# Calculated values of lattice thermal conductivity at 300 K, shear modulus, longitudinal speed of sound and Poisson's ratio for crystals of four elements

The following table reports calculated lattice thermal conductivity at 300 K, shear modulus, longitudinal speed of sound and Poisson's ratio for 7 crystals of four elements, obtained with PBEsol in VASP.

| crystal | structure | lattice thermal conductivity at 300 K (W/(m K)) | shear modulus (GPa) | longitudinal speed of sound (km/s) | Poisson's ratio |
|---|---|---|---|---|---|
| Mg2ZnCd2Te5 | R3m | 4 | 14.0 | 3.448 | 0.34 |
| InCd2AgSe4 | I-42m | 3 | 14.8 | 3.571 | 0.37 |
| ZnCu2GeTe4 | I-42m | 10 | 23.7 | 3.801 | 0.31 |
| NaLi2LaSb2 | P-3m1 | 4 | 33.2 | 4.193 | 0.18 |
| YScAlN3 | P3m1 | 8 | 122.7 | 8.569 | 0.25 |
| ScAl2InN4 | P2/m | 14 | 146.6 | 8.682 | 0.23 |
| ScAl2GaN4 | P2/m | 13 | 164.6 | 9.556 | 0.22 |

Sorting the crystals by shear modulus gives exactly the same order as sorting them by longitudinal speed of sound, without exception.

Calculations of this kind do not show whether all of these crystals can be made, and some of them exist only on paper.